Crystals of space group P2_1/m that contain silicon: calculated lattice parameter b and density of states near the Fermi level

Calculations with PBE in CP2K provided the lattice parameter b and density of states near the Fermi level of the 14 crystals of space group P2_1/m that contain silicon listed here.

```
crystal    b (Å)  DOS within 0.2 eV of the Fermi level (states/eV per atom)
VPt2Si    4.4521                                                      0.777
ZrTiSi2   3.7210                                                      0.306
PdPt2Si   3.5165                                                      0.452
PdPtSiGe  3.6317                                                      0.285
Ru2SiGe   3.0360                                                      0.736
Si3C      3.5842                                                      0.144
ZrTaSi2   3.7908                                                      0.465
HfPt2Si   4.2669                                                      0.431
TiIrSi2   4.0106                                                      0.556
TiPdSi2   3.5328                                                      0.352
ZrHfSi2   3.7916                                                      0.242
PtIrSi2   3.5835                                                      0.135
Pt2SiGe   3.6869                                                      0.271
HfTiSi2   3.7087                                                      0.279
```

Of the crystals listed, VPt2Si has the largest lattice parameter b (4.4521 Å) and Ru2SiGe the smallest (3.0360 Å). No clear link between the lattice parameter b and the density of states near the Fermi level is apparent in these data. The 3 crystals that contain germanium have a mean lattice parameter b of 3.4515 Å. For the others, the mean is 3.8144 Å.